Listed below are the density of states near the Fermi level and maximum shift of a host atom of 15 point defects in crystals that contain titanium, as calculated with r2SCAN in the unnamed plane-wave code.

| crystal | crystal structure | defect | DOS within 0.4 eV of the Fermi level (states/eV per atom) | max. shift of a host atom (Å) |
|---|---|---|---|---|
| Ti2NbWO8 | Cm | W-on-Ti antisite (site 1 of 2), cell of 36 atoms | 0.25 | 0.151 |
| ZrTi2N3 | I4/mmm | Ti vacancy, cell of 29 atoms | 0.27 | 0.169 |
| Zr2HfTiSi4 | Pm | Zr-on-Ti antisite, cell of 32 atoms | 0.30 | 0.057 |
| Zr2Hf2TiN5 | R3m | Hf-on-Ti antisite, cell of 40 atoms | 0.32 | 0.045 |
| Ti3Ta3Al2C4 | P-3m1 | Ti interstitial, cell of 49 atoms | 0.33 | 1.765 |
| HfTi3CN3 | R3m | N vacancy (site 3 of 3), cell of 31 atoms | 0.36 | 0.082 |
| ZrTi4N5 | R-3m | Zr vacancy, cell of 39 atoms | 0.37 | 0.081 |
| TiSi | Pnma | O interstitial, cell of 33 atoms | 0.43 | 0.198 |
| TiNbAl6 | C2/m | Al vacancy (next to 8 Al, 1 Nb and 3 Ti), cell of 23 atoms | 0.45 | 0.101 |
| TiCrC2 | R-3m | Cr vacancy, cell of 27 atoms | 0.48 | 0.086 |
| TiTaAl2 | C2/m | Ta-on-Al antisite (next to 4 Al, 4 Ta and 4 Ti), cell of 36 atoms | 0.57 | 0.063 |
| Ti6Ga2C | P4/mmm | C interstitial, cell of 37 atoms | 0.82 | 0.145 |
| Ti3Sn | Cu3Au type | Sn vacancy, cell of 31 atoms | 1.30 | 0.006 |
| Ti | fcc | Ti interstitial, cell of 37 atoms | 1.51 | 0.386 |
| TiNb | Cmmm | Ti-on-Nb antisite, cell of 32 atoms | 1.59 | 0.139 |

The maximum shift of a host atom is largest for the Ti interstitial in Ti3Ta3Al2C4 (1.765 Å) and smallest for the Sn vacancy in Ti3Sn (0.006 Å). No clear relation between density of states near the Fermi level and maximum shift of a host atom is apparent in this table.